Using r2SCAN in the unnamed code, we calculated the densities of 11 crystals that contain titanium, and the results are collected in the table below. Mean atomic masses come straight from the formulae rather than from the calculations. It is worth remembering that such calculations say nothing about whether every one of these crystals can be synthesised. Some are known only as predictions.

| crystal | structure | mean atomic mass (u) | density (g/cm³) |
|---|---|---|---|
| TiGeP2O | Cc | 40 | 3.211 |
| ScTiO3 | Pmn2_1 | 28 | 4.777 |
| ZrTiCN | R3m | 41 | 6.115 |
| Ti2NbN3 | P-3m1 | 38 | 6.449 |
| Ba3Ti2SnO9 | P-3m1 | 51 | 6.470 |
| Ti3Ni2Mo | P4/mmm | 59 | 6.971 |
| Ti3Mo3SiGe2 | P-62m | 67 | 7.243 |
| TiMo3C2N2 | P-3m1 | 48 | 7.963 |
| HfTi2RuN4 | P4mm | 54 | 8.769 |
| TiTaNb5Ru7 | Amm2 | 100 | 10.627 |
| TiTaAlW | F-43m | 110 | 11.243 |

- A higher density tends to go with a higher mean atomic mass in this table.
- The trend is not without exceptions. The density of TiMo3C2N2 is higher than that of Ti3Ni2Mo, 7.963 g/cm³ compared with 6.971 g/cm³, but the mean atomic mass of TiMo3C2N2 is lower: 48 u against 59 u.
- Because density is the mean atomic mass divided by the volume per atom, a looser packing can cancel out heavier atoms. That is what happens with Ti3Ni2Mo: its volume per atom is 14.2 Å³, against 10.1 Å³ for TiMo3C2N2, so it is the less dense crystal.
- No crystal in the table has a density above that of TiTaAlW, which comes to 11.243 g/cm³, and none falls below that of TiGeP2O, at 3.211 g/cm³.